We calculated maximum atomic spin moment, density and mean nearest-neighbour distance for 9 crystals of three elements. All values come from r2SCAN calculations carried out in the unnamed plane-wave code.

```json
[
  {"crystal": "NbVO4 (I4_1md)", "max. spin moment of an atom (μB)": 1.467, "density (g/cm³)": 5.2, "mean nearest-neighbour distance (Å)": 1.9589},
  {"crystal": "SrCrO3 (cubic perovskite)", "max. spin moment of an atom (μB)": 1.635, "density (g/cm³)": 5.6, "mean nearest-neighbour distance (Å)": 2.0638},
  {"crystal": "MnAlNi2 (Heusler)", "max. spin moment of an atom (μB)": 3.730, "density (g/cm³)": 6.9, "mean nearest-neighbour distance (Å)": 2.4963},
  {"crystal": "GdYGe2 (Amm2)", "max. spin moment of an atom (μB)": 7.133, "density (g/cm³)": 7.0, "mean nearest-neighbour distance (Å)": 2.8344},
  {"crystal": "Fe6Co5Ni (Cmmm)", "max. spin moment of an atom (μB)": 3.096, "density (g/cm³)": 8.3, "mean nearest-neighbour distance (Å)": 2.4503},
  {"crystal": "SrEuO2 (P2/m)", "max. spin moment of an atom (μB)": 6.657, "density (g/cm³)": 6.8, "mean nearest-neighbour distance (Å)": 2.5386},
  {"crystal": "ZrNiF6 (Fm-3m)", "max. spin moment of an atom (μB)": 1.745, "density (g/cm³)": 3.4, "mean nearest-neighbour distance (Å)": 1.9905},
  {"crystal": "MnNi4Ge3 (Im-3m)", "max. spin moment of an atom (μB)": 3.871, "density (g/cm³)": 8.6, "mean nearest-neighbour distance (Å)": 2.5132},
  {"crystal": "Sr3VO4 (Pm-3m)", "max. spin moment of an atom (μB)": 2.493, "density (g/cm³)": 5.1, "mean nearest-neighbour distance (Å)": 2.4918}
]
```

Of all the entries, GdYGe2 reaches the largest mean nearest-neighbour distance and NbVO4 the smallest, with 2.8344 Å and 1.9589 Å respectively. There is a general tendency for a larger mean nearest-neighbour distance to go with a larger maximum atomic spin moment.

A departure from this pattern is seen for SrCrO3 and ZrNiF6. Their mean nearest-neighbour distances are 2.0638 Å and 1.9905 Å, so SrCrO3 has the larger mean nearest-neighbour distance, but the maximum atomic spin moments are 1.635 μB and 1.745 μB, so the maximum atomic spin moment of SrCrO3 is smaller. SrEuO2 and MnNi4Ge3 have nearly the same mean nearest-neighbour distance (2.5386 Å and 2.5132 Å), yet their maximum atomic spin moments differ clearly: 6.657 μB and 3.871 μB.